Below are 14 crystals that contain bromine with their Young's modulus, formation energy, longitudinal speed of sound and elastic constant C44, each calculated with SevenNet-0 using SevenNet.

```
crystal	structure	Young's modulus (GPa)	formation energy (eV/atom)	longitudinal speed of sound (km/s)	C44 (GPa)
Sc3C2Br	P-3m1	121.7	-1.012	6.18	25.57
Ca2AuBrO2	R-3m	56.2	-2.084	4.06	13.64
Zn2PBr	P-6m2	45.5	-0.213	4.16	24.74
CsRb3H2Br2	I4/mmm	35.4	-0.963	3.92	23.94
CsCdBr3	cubic perovskite	27.5	-1.362	2.96	8.68
RbCdBr3	cubic perovskite	26.8	-1.322	3.07	7.92
Na5Br4F	I4/mmm	25.6	-1.765	3.60	8.74
Cs2Sr2BrCl5	I4/mmm	24.8	-2.333	3.32	6.05
KGeI2Br	P4/mmm	24.8	-0.990	2.87	6.77
Tl2PBr	P4/mmm	21.2	-0.022	2.47	5.41
CsTlBr3	cubic perovskite	18.8	-1.245	2.38	4.69
Cs2Sn2BrCl5	I4/mmm	18.2	-1.504	2.93	3.41
Cd2SbBr	P3m1	16.8	-0.384	2.76	5.00
Cs3MgBr5	I4/mcm	9.8	-1.835	1.93	4.84
```

The longitudinal speed of sound ranges from 1.93 km/s for Cs3MgBr5 to 6.18 km/s for Sc3C2Br. As a rule, a higher Young's modulus goes with a higher longitudinal speed of sound in this table. CsCdBr3 runs against this: its Young's modulus is higher than that of Na5Br4F (27.5 GPa against 25.6 GPa), but its longitudinal speed of sound is lower (2.96 km/s against 3.60 km/s).